# Crystals that contain aluminium: effective electron mass, effective hole mass and minimum direct gap

The table below lists the effective electron mass, effective hole mass and minimum direct gap of 14 crystals that contain aluminium. All values were calculated with PBE in SIESTA 5.4.2. For the relaxation of the crystal structures, PBEsol was used, a different method from the one behind these values.

```
crystal      structure  electron mass (mₑ)  hole mass (mₑ)  minimum direct gap (eV)
AlIn4As3P2          C2                0.05             0.1                     0.64
AlInAs2          F-43m                0.06             0.1                     0.81
AlGa3In2N6        P31m                0.15             0.4                     1.37
AlGa5N6             Cm                0.20             0.5                     2.37
Y2AlGaN4            Cm                0.20             3.0                     1.47
AlGaIn2O6        P-6m2                0.24             1.8                     2.18
AlGa2InO6           Cm                0.26             2.9                     2.31
YAl2GaN4            Pm                0.26             2.2                     2.77
MgAlInO4           R3m                0.31             2.6                     2.84
MgAl3GaCdO8        R3m                0.31             1.2                     3.20
Al3InO6             R3                0.36             2.2                     3.81
BaHfAl2O6          R32                0.63             1.1                     3.33
BaHfAl2O6        I-42m                1.71             1.0                     3.47
AlAgW2O8          C2/c                2.44             1.8                     1.90
```

When the crystals are compared, those with a larger effective electron mass usually also show a larger minimum direct gap, though there may be exceptions. AlAgW2O8 departs from this tendency: its effective electron mass is larger than that of MgAlInO4 (2.44 mₑ against 0.31 mₑ), yet its minimum direct gap is smaller (1.90 eV against 2.84 eV). Looking at the minimum direct gap, the two ends of the range are Al3InO6 with 3.81 eV and AlIn4As3P2 with 0.64 eV.